# Table of refractive index, band gap and maximum zone-centre phonon frequency without LO shift, crystals that contain hafnium

This memo covers 9 crystals that contain hafnium. For each, refractive index, band gap and maximum zone-centre phonon frequency without LO shift were calculated with PBE, using the unnamed code.

| crystal | structure | long-wavelength refractive index | band gap (eV) | max. phonon at Γ, no LO shift (cm⁻¹) |
|---|---|---|---|---|
| HfPtSn | half-Heusler | 4.075 | 0.89 | 165 |
| HfPtSi | half-Heusler | 3.956 | 1.26 | 250 |
| HfPbO3 | cubic perovskite | 2.573 | 2.39 | 538 |
| SrHfO3 | cubic perovskite | 2.096 | 3.77 | 560 |
| HfO2 | fluorite | 2.303 | 3.75 | 563 |
| HfO2 | P4_2/nmc | 2.251 | 4.67 | 648 |
| HfTiGe2O8 | Immm | 2.321 | 1.45 | 788 |
| HfSnO4 | I4_1/amd | 2.214 | 2.45 | 811 |
| HfTiO4 | I4_1/amd | 2.227 | 3.56 | 887 |

In most cases, a higher maximum zone-centre phonon frequency without LO shift goes with a lower refractive index. HfTiGe2O8 and SrHfO3 go against this. HfTiGe2O8 has the higher maximum zone-centre phonon frequency without LO shift (788 cm⁻¹ against 560 cm⁻¹), yet its refractive index is higher: 2.321 against 2.096. HfTiO4 has the highest maximum zone-centre phonon frequency without LO shift in the table, at 887 cm⁻¹. HfPtSn has the lowest, at 165 cm⁻¹.